# Calculated elastic constant C13 and bulk modulus for crystals that contain indium

Below are 11 crystals that contain indium. Their elastic constant C13 and bulk modulus come from calculations with MACE-MPA-0, run in MACE 0.3.16. Unlike the other columns, the mean atomic mass was not computed. It is simply read off from the formula.

<table>
<tr><th>crystal</th><th>C13 (GPa)</th><th>mean atomic mass (u)</th><th>bulk modulus (GPa)</th></tr>
<tr><td>In3Te2S (I4/mmm)</td><td>22.1</td><td>105.3</td><td>36</td></tr>
<tr><td>Mg4InSb (R-3m)</td><td>29.3</td><td>55.6</td><td>39</td></tr>
<tr><td>AlGa2InSb4 (P3m1)</td><td>25.5</td><td>96.0</td><td>47</td></tr>
<tr><td>InB6Sb5P2 (R3m)</td><td>25.7</td><td>60.7</td><td>50</td></tr>
<tr><td>In6SbAs4P (R3)</td><td>28.4</td><td>95.1</td><td>51</td></tr>
<tr><td>Al3Ga2InP6 (P31m)</td><td>45.8</td><td>43.4</td><td>86</td></tr>
<tr><td>YSc3Ga3In2P9 (P31m)</td><td>65.2</td><td>52.3</td><td>90</td></tr>
<tr><td>In2Ni3Au (P-6m2)</td><td>48.3</td><td>100.4</td><td>97</td></tr>
<tr><td>InCoNi (P3m1)</td><td>85.7</td><td>77.5</td><td>112</td></tr>
<tr><td>AlGaIn2N4 (P-42m)</td><td>106.3</td><td>47.8</td><td>132</td></tr>
<tr><td>YAlInN3 (P3m1)</td><td>89.6</td><td>45.5</td><td>166</td></tr>
</table>

The highest elastic constant C13 in this set belongs to AlGaIn2N4, and the lowest elastic constant C13 belongs to In3Te2S. Their values are 106.3 GPa and 22.1 GPa. For most crystals here, the elastic constant C13 and the bulk modulus change in the same direction. A higher elastic constant C13 usually comes with a higher bulk modulus. Mg4InSb and InB6Sb5P2 go against this tendency. Mg4InSb has the higher elastic constant C13 of the two (29.3 GPa and 25.7 GPa), but its bulk modulus of 39 GPa is lower than that of InB6Sb5P2, which is 50 GPa.